The table lists longitudinal speed of sound and elastic constant C44 for 6 crystals of space group Pm-3m, calculated with PBEsol in ABINIT.

```
crystal  longitudinal speed of sound (km/s)  C44 (GPa)
Ti4C3N                                 10.4        194
Hf4O                                    4.4        102
Li3AuO                                  4.0         44
Na3AuO                                  3.6         19
Ba3MgO                                  3.3         20
Rb3AuO                                  2.6          7
```

There is a general tendency for a higher longitudinal speed of sound to go with a higher elastic constant C44. The comparison of Na3AuO with Ba3MgO runs against the tendency: the longitudinal speed of sound of Na3AuO is higher (3.6 km/s against 3.3 km/s), whereas its elastic constant C44 is lower (19 GPa against 20 GPa). Of all the entries, Ti4C3N reaches the highest elastic constant C44 and Rb3AuO the lowest, with 194 GPa and 7 GPa respectively.